Elastic constant C13 and shear modulus for a set of crystals that contain silicon

The table below lists the elastic constant C13 and shear modulus of 11 crystals that contain silicon, which we calculate with PBEsol in the unnamed code. The column for mean atomic mass comes from the formula alone and not from the calculations.

| crystal | structure | mean atomic mass (u) | C13 (GPa) | shear modulus (GPa) |
|---|---|---|---|---|
| Ti2Pt2SiGe | R3m | 98 | 113 | 68.83 |
| Ru4Si3Sn | R3 | 76 | 133 | 96.40 |
| Si3Ge4Pb | R3m | 73 | 38 | 31.81 |
| VMo4Si2Ge | I4/mcm | 70 | 146 | 123.15 |
| ZnCdSi2As4 | I-4 | 67 | 55 | 37.70 |
| SiGe5 | P-3m1 | 65 | 29 | 52.43 |
| WSiN2 | P3m1 | 60 | 170 | 124.20 |
| TaNbSi2C4 | P3m1 | 47 | 136 | 81.15 |
| SnSiO4 | P-3m1 | 35 | 80 | 24.80 |
| Mg3ZnSi2O8 | R-3m | 23 | 106 | 107.60 |
| SiO2 | P4_12_12 | 20 | -8 | 39.55 |

On the whole, the elastic constant C13 rises with the shear modulus, with some exceptions. Compared with SnSiO4, SiGe5 has a higher shear modulus, 52.43 GPa against 24.80 GPa, but an elastic constant C13 that is lower, 29 GPa against 80 GPa. The elastic constant C13 is highest for WSiN2, at 170 GPa, and lowest for SiO2, at -8 GPa. The calculations do not establish that all of these crystals can be made. Several of them exist only in theory.